The table lists the minimum direct gap and volume per atom of 10 crystals that contain oxygen, calculated with PBEsol in VASP.

```json
[
  {"crystal": "Li2PNO2", "structure": "Cmc2_1", "minimum direct gap (eV)": 5.785, "volume per atom (Å³)": 9.6},
  {"crystal": "BaZrAl2O6", "structure": "I-42m", "minimum direct gap (eV)": 2.993, "volume per atom (Å³)": 10.7},
  {"crystal": "NaScHf2O6", "structure": "I-42m", "minimum direct gap (eV)": 3.258, "volume per atom (Å³)": 12.2},
  {"crystal": "Ca2MgBi2H4O10", "structure": "P-1", "minimum direct gap (eV)": 1.492, "volume per atom (Å³)": 12.2},
  {"crystal": "YGe3H3O6", "structure": "R3m", "minimum direct gap (eV)": 2.095, "volume per atom (Å³)": 14.0},
  {"crystal": "BiOF", "structure": "Fddd", "minimum direct gap (eV)": 3.098, "volume per atom (Å³)": 15.4},
  {"crystal": "CdPbTe2O6", "structure": "Pm", "minimum direct gap (eV)": 1.741, "volume per atom (Å³)": 16.1},
  {"crystal": "ZrSi2GeO8", "structure": "P3", "minimum direct gap (eV)": 4.634, "volume per atom (Å³)": 18.8},
  {"crystal": "CsLiMoO4", "structure": "F-43m", "minimum direct gap (eV)": 4.629, "volume per atom (Å³)": 21.2},
  {"crystal": "TiO2", "structure": "P1", "minimum direct gap (eV)": 3.653, "volume per atom (Å³)": 24.7}
]
```

The minimum direct gap does not follow the volume per atom in any clear way here. The volume per atom is largest for TiO2, at 24.7 Å³, and smallest for Li2PNO2, at 9.6 Å³.